## Crystals of space group Pm: transverse speed of sound and effective hole mass

Using GPAW at the PBEsol level, the transverse speed of sound and effective hole mass were obtained for 7 crystals of space group Pm. They are listed below.

| crystal | transverse speed of sound (km/s) | hole mass (mₑ) |
|---|---|---|
| CdGeH2O4 | 3.2 | 1.49 |
| K2Y2SO3 | 3.1 | 0.70 |
| Si2GeSnO8 | 5.1 | 1.38 |
| Al2In2SeS3 | 2.3 | 0.50 |
| Zn2Cd2Se3S | 2.0 | 0.24 |
| MgZnCd2Se4 | 1.8 | 0.28 |
| Al8SbAs7 | 3.1 | 0.29 |

- There is a general tendency for the effective hole mass to increase with the transverse speed of sound.
- Compare Si2GeSnO8 with CdGeH2O4: the transverse speed of sound is 5.1 km/s and 3.2 km/s respectively, so Si2GeSnO8 has the higher transverse speed of sound, yet its effective hole mass is smaller (1.38 mₑ against 1.49 mₑ).
- Averaged over the 3 crystals that contain oxygen, the effective hole mass is 1.19 mₑ, against 0.33 mₑ for the rest.

Bear in mind that some of these crystals exist only on paper, and calculations like these cannot tell whether all of them can be made.